Listed are 15 crystals of space group R3 that contain oxygen and their elastic constant C33 and Debye temperature. The calculations used MACE-MPA-0+D3(BJ) and were carried out in MACE. The mean atomic mass is taken from the formula of each crystal. It is not a result of the calculations.

```
crystal,mean atomic mass (u),C33 (GPa),elastic Debye temperature (K)
GaBi3O6,79,84,191.91
TiPbBi2O6,77,65,179.29
ScBi3O6,77,102,235.04
CsCdAs3O6,51,74,151.25
Li2TaSbO6,41,123,374.90
NaLiTaNbO6,40,206,494.47
Zn4SiGeSn2O12,40,289,583.37
ScGa2InO6,40,228,526.89
RbLiNb2O6,37,18,304.80
LuScAl2O6,37,170,609.78
Li2TaAsO6,37,127,445.28
MgZnGe2O6,33,266,585.75
Li2TaPO6,32,119,478.93
Sc3Al2Ga2InO12,32,228,634.85
YAl3O6,27,305,738.14
```

YAl3O6 has the highest elastic constant C33 in the table, 305 GPa. The lowest elastic constant C33 belongs to RbLiNb2O6, at 18 GPa. In most pairs of crystals, the one with the higher elastic constant C33 also has the higher Debye temperature. Compare Zn4SiGeSn2O12 with Sc3Al2Ga2InO12. With 289 GPa against 228 GPa, Zn4SiGeSn2O12 has the higher elastic constant C33. Its Debye temperature, however, is lower, at 583.37 K against 634.85 K. The tendency also fails for ScGa2InO6 and LuScAl2O6. With 228 GPa against 170 GPa, ScGa2InO6 has the higher elastic constant C33, but its Debye temperature is lower: 526.89 K compared with 609.78 K for LuScAl2O6. In the series Li2TaPO6 119 GPa, Li2TaAsO6 127 GPa, Li2TaSbO6 123 GPa, one element moves down its group, but the elastic constant C33 neither rises nor falls all the way. Of the crystals listed, 3 contain bismuth. Their mean elastic constant C33 is 84 GPa, while the remaining crystals average 179 GPa.